In the following table, 7 crystals of space group P3_121 are compared by their band gaps. These values come from calculations with r2SCAN in GPAW 26.7.0. For the relaxation of the crystal structures, PBE was used, a different method from the one behind these values. The mean atomic mass is included for comparison. It is found from the formula rather than from the calculations.

```
crystal	mean atomic mass (u)	band gap (eV)
SiO2	20.0	6.4
TiO2	26.6	3.8
GeO2	34.9	3.8
SnO2	50.2	2.4
CdTe	120.0	0.5
Te	127.6	0.3
HgTe	164.1	0.9
```

Looking at the band gap, the two ends of the range are SiO2 with 6.4 eV and Te with 0.3 eV. As a rough trend, the band gap is smaller for crystals whose mean atomic mass is higher. An exception is HgTe: its mean atomic mass is higher than that of CdTe (164.1 u against 120.0 u), yet its band gap is larger (0.9 eV against 0.5 eV). The series SiO2 6.4 eV, GeO2 3.8 eV, SnO2 2.4 eV changes only one element, which moves down a group of the periodic table. The band gap decreases at each step.